# Computed band gap and electron affinity of films with (001) faces that contain oxygen

Calculations with RPBE in SIESTA gave the band gap and electron affinity for 8 films with (001) faces that contain oxygen, which are tabulated below. All calculations used structures previously relaxed with PBE.

```
crystal       crystal structure    film  band gap (eV)  electron affinity (eV)
MoPbO4(001)              I4_1/a  12.3 Å          2.788                    4.19
SrZrO3(001)                Pnma  11.7 Å          3.732                    1.58
HfSiO4(001)              I4_1/a   5.3 Å          4.456                    2.69
ScAlO3(001)                C2/m  12.8 Å          3.834                    1.96
ScTaO4(001)                P2/c   5.1 Å          2.979                    3.56
Ag2CO3(001)              P2_1/m  10.0 Å          1.184                    4.65
MgTi2O5(001)               Cmcm  10.1 Å          2.162                    3.54
HfO2(001)                P2_1/c   5.2 Å          4.363                    2.40
```

Among these crystals, the electron affinity was largest for Ag2CO3(001), with 4.65 eV, and smallest for SrZrO3(001), with 1.58 eV. The electron affinity tended to fall as the band gap rose. The tendency did not hold for HfSiO4(001) compared with SrZrO3(001): with a larger band gap (4.456 eV against 3.732 eV), HfSiO4(001) had a larger electron affinity, 2.69 eV against 1.58 eV.